Calculated maximum atomic spin moments of crystals of space group R-3m

This table holds calculated maximum atomic spin moments for 8 crystals of space group R-3m. The calculations used optB86b-vdW as implemented in VASP. All structures had been relaxed with PBE prior to the calculations. Mean atomic mass: from the formula, not computed.

<table>
<tr><th>crystal</th><th>mean atomic mass (u)</th><th>max. spin moment of an atom (μB)</th></tr>
<tr><td>NiCu</td><td>61.1</td><td>0.1</td></tr>
<tr><td>CaCo4O8</td><td>31.1</td><td>0.4</td></tr>
<tr><td>CoRu</td><td>80.0</td><td>1.3</td></tr>
<tr><td>CaNi4O8</td><td>31.0</td><td>1.3</td></tr>
<tr><td>CaFe4O8</td><td>30.1</td><td>1.4</td></tr>
<tr><td>CoRh</td><td>80.9</td><td>1.7</td></tr>
<tr><td>CoPt</td><td>127.0</td><td>1.8</td></tr>
<tr><td>MgFeO2</td><td>28.0</td><td>3.5</td></tr>
</table>

In this set, the mean atomic mass is no guide to the maximum atomic spin moment. Range of the maximum atomic spin moment: from 0.1 μB for NiCu to 3.5 μB for MgFeO2.